The following table gives 7 crystals that contain phosphorus together with their band gaps, as obtained from sX-LDA calculations run in VASP 6.6.1. Keep in mind that a different method, PBEsol, was used to relax the crystal structures before these calculations were done. The mean atomic mass in the table is not a calculated result. It follows directly from the chemical formula.

```
crystal    structure  band gap (eV)  mean atomic mass (u)
Al2GaBi2P       Imm2           0.00                    95
BaInP       P6_3/mmc           0.00                    94
BaHgP       P6_3/mmc           0.00                   123
BaAgP       P6_3/mmc           0.43                    92
Al2GaSb2P       Imm2           0.81                    66
AlGaAsP         Pmm2           1.56                    51
Al2GaAs2P       Imm2           1.80                    51
```

In the series Al2GaAs2P 1.80 eV, Al2GaSb2P 0.81 eV, Al2GaBi2P 0.00 eV, only one element changes, moving down its group of the periodic table, and the band gap decreases each time. The mean atomic mass runs against the band gap here. In most pairs of crystals, the one with the larger band gap has the lower mean atomic mass. The mean band gap is 1.04 eV for the 4 crystals that contain gallium and 0.14 eV for all other crystals in the table.